The table below lists 6 point defects in crystals that contain phosphorus. For each crystal it gives the maximum gap near the Fermi level and maximum atomic spin moment. All values were calculated with PBE+D3 in CP2K 2026.2. Keep in mind how the structures were prepared. They were relaxed earlier with PBE.

```
crystal    crystal structure                                                                     defect  max. gap near the Fermi level (eV)  max. spin moment of an atom (μB)
BP                  wurtzite                                          B-on-P antisite, cell of 36 atoms                               0.852                               0.0
AlBPN                   P3m1  B-on-P antisite, −1% biaxial strain in the (0001) plane, cell of 36 atoms                               0.819                               0.0
Al2AsP                   R3m                                                P vacancy, cell of 27 atoms                               0.919                               0.2
Al3As2P                 Imm2                                               As vacancy, cell of 29 atoms                               0.747                               0.3
Ga3InP4                  R3m                                 Ga vacancy (site 3 of 3), cell of 31 atoms                               0.710                               0.5
Al2P3H3O9             P6_3/m                                                 Cl-doped, cell of 34 atoms                               2.606                               0.6
```

Does the maximum gap near the Fermi level depend on the maximum atomic spin moment here? The table gives no clear sign of it.